Films that contain phosphorus and their electron affinity and band gap

We calculated the electron affinity and band gap of 7 films that contain phosphorus at the PBE+D3(BJ) level with VASP. The values are listed in the table below. Prior to these calculations, the geometries were optimised with r2SCAN.

| crystal | crystal structure | film | electron affinity (eV) | band gap (eV) |
|---|---|---|---|---|
| Cd2PI(11-20) | P3m1 | 8.7 Å | 3.91 | 1.355 |
| AlP(110) | zinc blende | 13.5 Å | 4.57 | 1.105 |
| In5Sb2P3(11-20) | R3m | 6.5 Å | 4.41 | 0.544 |
| AlInSbP(11-20) | R3m | 6.5 Å | 4.62 | 0.460 |
| Al5SbAs3P(11-20) | R3m | 6.1 Å | 4.96 | 0.179 |
| Al5AsP4(100) | Imm2 | 7.8 Å | 4.24 | 1.426 |
| CuPN2(110) | I-42d | 9.3 Å | 4.01 | 1.513 |

The band gap ranges from 0.179 eV for Al5SbAs3P(11-20) to 1.513 eV for CuPN2(110). As a rule, though not in every case, the electron affinity is smaller for crystals whose band gap is larger. The trend does not hold for AlP(110) and In5Sb2P3(11-20). The band gap is larger for AlP(110) (1.105 eV) than for In5Sb2P3(11-20) (0.544 eV), but the electron affinity of AlP(110), 4.57 eV, is larger than the 4.41 eV of In5Sb2P3(11-20). Of the crystals listed, 3 contain antimony. Their band gap averages 0.394 eV, whereas the remaining crystals average 1.350 eV.